### Computed maximum zone-centre phonon frequency without LO shift, mean nearest-neighbour distance and minimum optical phonon frequency for crystals of space group I4_1/amd

Calculations with PET-OMat-S in UPET 0.3.1 gave the maximum zone-centre phonon frequency without LO shift, mean nearest-neighbour distance and minimum optical phonon frequency listed here for 10 crystals of space group I4_1/amd.

```
crystal  max. phonon at Γ, no LO shift (cm⁻¹)  mean nearest-neighbour distance (Å)  min. optical phonon at Γ (cm⁻¹)
YGaN2                                   605.3                                2.066                          -240.38
Mo2P                                    364.3                                2.391                          -108.65
Sn                                      113.7                                3.094                            58.97
ScZn2                                   254.7                                2.754                            63.87
Sb                                       76.9                                3.126                            70.19
Si                                      313.8                                2.482                           120.97
NiAg                                    219.1                                2.704                           128.06
MgHfN2                                  550.6                                2.201                           130.88
NiPd                                    237.6                                2.627                           146.41
Al2N                                    692.4                                1.958                           242.38
```

On the whole, the mean nearest-neighbour distance fell as the maximum zone-centre phonon frequency without LO shift rose, though not in every case. A counterexample was ScZn2 compared with NiAg. Its maximum zone-centre phonon frequency without LO shift of 254.7 cm⁻¹ exceeded the 219.1 cm⁻¹ of NiAg, but its mean nearest-neighbour distance of 2.754 Å was larger than the 2.704 Å of NiAg. At the top of the range in mean nearest-neighbour distance stood Sb with 3.126 Å, and at the bottom Al2N with 1.958 Å. Negative entries in the table of phonon frequencies denoted imaginary frequencies. Where they appeared, the structure was not stable in the form computed.